### Crystals that contain calcium compared by transverse speed of sound and formation energy

The table below lists the transverse speed of sound and formation energy of 9 crystals that contain calcium, all calculated with PET-MAD-S 1.6 in UPET 0.3.1.

```
crystal       structure  transverse speed of sound (km/s)  formation energy (eV/atom)
CaAu2Sn2           C2/m                             1.348                     -0.4817
CaMgInAgSe4         I-4                             1.497                     -1.1225
Cs4Ca4SbAs2P       I4mm                             1.815                     -1.0323
CaZnSnSe4          Aem2                             1.869                     -0.9941
CaCd2Sb2          P-3m1                             1.909                     -0.5892
Sr3CaHg2Sn2       P-4m2                             2.215                     -0.7385
Ca2CdSe2F2        P-4m2                             2.529                     -2.6737
CaCuAs            P-62m                             2.778                     -0.8468
SrCaCu2P2         P-3m1                             3.311                     -0.9838
```

SrCaCu2P2 tops the list for transverse speed of sound with 3.311 km/s, while CaAu2Sn2 comes last with 1.348 km/s. In this table, formation energy and transverse speed of sound show no clear relation to each other. CaZnSnSe4 and SrCaCu2P2 have nearly the same formation energy, -0.9941 eV/atom and -0.9838 eV/atom, but clearly different transverse speeds of sound: 1.869 km/s and 3.311 km/s. A word of caution: calculations like these do not show that each crystal can be made, and some have never existed outside of paper.